In this exercise we look at 8 crystals of space group P4/mmm. Their volume per atom, density of states near the Fermi level and formation energy were calculated with r2SCAN, using VASP 6.6.1, and are listed in the table.

| crystal | volume per atom (Å³) | DOS within 0.2 eV of the Fermi level (states/eV per atom) | formation energy (eV/atom) |
|---|---|---|---|
| HfTiRu4Si4 | 15.169 | 0.4 | -0.6755 |
| ZrNbMo2N4 | 10.766 | 0.6 | -0.8664 |
| Ta3Co2Cu | 14.192 | 0.9 | 0.0602 |
| TaSnPb2O6 | 13.803 | 0.4 | -1.8964 |
| CaMg2Pb | 27.805 | 0.5 | -0.1300 |
| TiNbPb2O6 | 12.827 | 0.2 | -2.4165 |
| CrMoO6 | 12.719 | 0.5 | -1.5462 |
| V3Cr5 | 11.892 | 0.6 | 0.0790 |

For the density of states near the Fermi level, the extremes are Ta3Co2Cu at 0.9 states/eV per atom and TiNbPb2O6 at 0.2 states/eV per atom. A higher formation energy mostly goes with a higher density of states near the Fermi level in this table. Against this tendency, HfTiRu4Si4 has a higher formation energy than CrMoO6 (-0.6755 eV/atom against -1.5462 eV/atom) and still a lower density of states near the Fermi level (0.4 states/eV per atom against 0.5 states/eV per atom). Compare CaMg2Pb and ZrNbMo2N4 as well. The formation energy of CaMg2Pb (-0.1300 eV/atom) is higher than that of ZrNbMo2N4 (-0.8664 eV/atom), while the density of states near the Fermi level of CaMg2Pb is lower, with 0.5 states/eV per atom against 0.6 states/eV per atom. Grouping the crystals helps here: the 3 that contain lead have a mean density of states near the Fermi level of 0.4 states/eV per atom, the rest a mean of 0.6 states/eV per atom.